Calculated ionisation energy and minimum direct gap: films that contain oxygen

The table lists ionisation energy and minimum direct gap for 7 films that contain oxygen, calculated with PW91 in GPAW 26.7.0. All crystal structures come from a prior relaxation with PBE.

| crystal | crystal structure | film | ionisation energy (eV) | minimum direct gap (eV) |
|---|---|---|---|---|
| Y2O3(0001) | R-3c | 10.1 Å | 3.581 | 2.341 |
| MgBe3O4(010) | Cm | 5.7 Å | 6.070 | 4.033 |
| Ta2O5(100) | Cmmm | 9.7 Å | 6.221 | 2.117 |
| Al2O3(0001) | R-3c | 8.8 Å | 6.579 | 4.707 |
| Ga2O3(0001) | R-3c | 9.1 Å | 6.952 | 2.708 |
| Li2TaSbO6(11-20) | R-3 | 10.4 Å | 7.123 | 2.139 |
| SiGeO4(110) | C222_1 | 15.2 Å | 8.290 | 4.142 |

The minimum direct gap of Al2O3(0001), 4.707 eV, is the largest in the table. That of Ta2O5(100), 2.117 eV, is the smallest. In this table, minimum direct gap does not follow ionisation energy in any clear way.